For 7 crystals that contain nickel, the net spin moments per atom were calculated with optB86b-vdW, using VASP. The results are gathered in the table below. Before these calculations, the structures had been relaxed with another method, PBEsol. The mean atomic mass in the table is not a result of the calculations. It follows directly from the formula.

| crystal | structure | net moment per atom (μB) | mean atomic mass (u) |
|---|---|---|---|
| FeNiB | Ima2 | 0.683 | 41.8 |
| CoNiPt2 | Cmmm | 0.000 | 126.9 |
| Al6CoNiRu4 | Cmmm | 0.040 | 57.0 |
| MnNiBr4 | P4/nbm | 0.500 | 72.2 |
| FeNi | Fmmm | 1.552 | 57.3 |
| MnFeNi2 | Pmmm | 0.000 | 57.0 |
| MnFeCo2Ni4 | Pmm2 | 1.345 | 57.9 |

The mean net spin moment per atom is 0.895 μB for the 4 crystals that contain iron, and 0.180 μB for those that do not. If we compare the net spin moment per atom with the mean atomic mass, no clear pattern appears in this set of crystals.